# Screening of crystals that contain molybdenum: mean nearest-neighbour distance, elastic constant C44 and Young's modulus

The table below lists the mean nearest-neighbour distance, elastic constant C44 and Young's modulus of 13 crystals that contain molybdenum, calculated with r2SCAN in the unnamed code.

| crystal | structure | mean nearest-neighbour distance (Å) | C44 (GPa) | Young's modulus (GPa) |
|---|---|---|---|---|
| TiNbAlMo | F-43m | 2.7693 | 76 | 153.67 |
| NbMo2 | I4/mmm | 2.7478 | 83 | 268.35 |
| WMoGe | R3m | 2.6676 | 41 | 132.53 |
| TaAlWMo | F-43m | 2.7503 | 111 | 112.48 |
| Hf3MoN4 | P-6m2 | 2.2251 | 83 | 338.69 |
| TiTaMo | P3m1 | 2.7264 | 90 | 175.81 |
| ZrNb2MoN4 | P-6m2 | 2.1918 | 139 | 428.84 |
| Rh3Mo | Cu3Au type | 2.7080 | 190 | 406.40 |
| Ti3Al2Mo3 | R32 | 2.5642 | 68 | 167.07 |
| V2FeMo | Heusler | 2.5559 | 92 | 307.49 |
| TiMoC2 | P4/mmm | 2.1579 | 195 | 536.50 |
| Nb5WMo4 | P4/mmm | 2.7871 | 57 | 211.59 |
| Pd3Mo | I4/mmm | 2.7190 | 127 | 250.88 |

Nb5WMo4 shows the largest mean nearest-neighbour distance in the set, 2.7871 Å, while the smallest mean nearest-neighbour distance, 2.1579 Å, is found for TiMoC2. The data suggest an inverse tendency: where the mean nearest-neighbour distance is larger, the Young's modulus is usually lower.

An exception is NbMo2. Its mean nearest-neighbour distance (2.7478 Å) is larger than that of WMoGe (2.6676 Å), yet its Young's modulus, 268.35 GPa, is higher than the 132.53 GPa of WMoGe. Although TiTaMo and Rh3Mo are close in mean nearest-neighbour distance, at 2.7264 Å and 2.7080 Å, their Young's modulus differs markedly, being 175.81 GPa and 406.40 GPa respectively.